Crystals of space group P-43m: mean nearest-neighbour distance, formation energy and band gap

For 12 crystals of space group P-43m we calculated the mean nearest-neighbour distance, formation energy and band gap with LDA, using GPAW 26.7.0, and the results are collected in the following table.

\begin{tabular}{lrrr}
\hline
crystal & mean nearest-neighbour distance (Å) & formation energy (eV/atom) & band gap (eV) \\
\hline
Ta4Ge3C & 2.1985 & 0.72 & 0.00 \\
Si3Ge4Sn & 2.4269 & 0.05 & 0.23 \\
Si3Ge5 & 2.3951 & 0.02 & 0.31 \\
Cu3PSe4 & 2.3351 & -0.12 & 0.00 \\
Hg4SeS3 & 2.5384 & -0.27 & 0.00 \\
Ga4SbP3 & 2.4028 & -0.28 & 0.41 \\
Al3InAs4 & 2.4650 & -0.40 & 1.37 \\
Mg4Ni3AgSb4 & 2.5941 & -0.42 & 0.00 \\
VCu3Se4 & 2.3402 & -0.45 & 0.81 \\
NbCu3S4 & 2.2979 & -0.70 & 1.64 \\
Hf4CoIr3Sb4 & 2.6258 & -0.89 & 1.23 \\
Ca4SiI3Br & 2.9653 & -1.23 & 0.53 \\
\hline
\end{tabular}

As a rule of thumb for this table, the band gap is smaller in crystals whose formation energy is higher. Not every pair fits. Si3Ge5 has a formation energy of 0.02 eV/atom and Mg4Ni3AgSb4 one of −0.42 eV/atom, so the formation energy of Si3Ge5 is higher, but the band gap of Si3Ge5 is larger: 0.31 eV, compared with 0.00 eV for Mg4Ni3AgSb4. A similar exception appears for Al3InAs4 and Ca4SiI3Br. Here the formation energy of Al3InAs4 is higher, −0.40 eV/atom against −1.23 eV/atom for Ca4SiI3Br, but the band gap of Al3InAs4 is larger: 1.37 eV compared with 0.53 eV. With LDA, calculated band gaps tend to come out smaller than the measured values.